The table listed the maximum shift of a host atom and maximum gap near the Fermi level of 20 point defects in crystals that contain germanium, calculated with r2SCAN in the unnamed code.

```
crystal      crystal structure                                                     defect  max. shift of a host atom (Å)  max. gap near the Fermi level (eV)
Si3GeO8                   P2/m                        Si-on-Ge antisite, cell of 48 atoms                           0.08                                4.98
Si5GeN8                    I-4          Ge-on-Si antisite (site 1 of 2), cell of 56 atoms                           0.09                                4.28
Si2GeSnO8                   P1                  O vacancy (site 6 of 8), cell of 23 atoms                           0.55                                3.85
SiGeSnO6                    P1                  O vacancy (site 1 of 6), cell of 26 atoms                           0.52                                3.58
CaGe2O5                    P-1                  O vacancy (site 5 of 5), cell of 31 atoms                           0.33                                2.99
Si2Ge3SnN8                  Pm          Sn-on-Ge antisite (site 1 of 3), cell of 42 atoms                           0.25                                2.72
SiGeSnN4                    Pm          Si-on-Sn antisite (site 1 of 2), cell of 28 atoms                           0.42                                2.32
In2Ge2O7                 Fd-3m                           O interstitial, cell of 45 atoms                           0.93                                2.31
Cd2SiGeO6                   R3                          Cd interstitial, cell of 41 atoms                           0.38                                2.11
SiGe3O8                     C2                 Ge vacancy (site 2 of 2), cell of 23 atoms                           0.70                                2.05
K2GeAs2                   Ibam                                K vacancy, cell of 29 atoms                           0.33                                1.21
BaLiAgGeSe4                I-4                               Li vacancy, cell of 31 atoms                           0.29                                1.15
Ge2SiN4                     Pm                  N vacancy (site 8 of 8), cell of 41 atoms                           0.31                                1.01
CuIrGeS4                  Imma  S vacancy (next to 1 Cu, 1 Ge and 2 Ir), cell of 27 atoms                           0.51                                0.70
SiGe                        Cm                          Ge interstitial, cell of 49 atoms                           0.17                                0.63
Si3Ge4Sn                 I-42m                          Sn interstitial, cell of 33 atoms                           2.46                                0.29
SiGe4                    I-4m2                 Ge vacancy (site 2 of 5), cell of 49 atoms                           0.39                                0.28
Ti2Pt2SiGe                 R3m                               Si vacancy, cell of 23 atoms                           0.08                                0.27
Si9Ge                       Cm                 Si vacancy (site 2 of 9), cell of 29 atoms                           0.15                                0.24
Si7Ge4Sn                    Cm                 Si vacancy (site 3 of 7), cell of 23 atoms                           0.77                                0.22
```

Taken separately, the 6 crystals that contain tin averaged 0.83 Å in maximum shift of a host atom, while the others averaged 0.34 Å. No clear relation between the maximum shift of a host atom and the maximum gap near the Fermi level appeared in this table.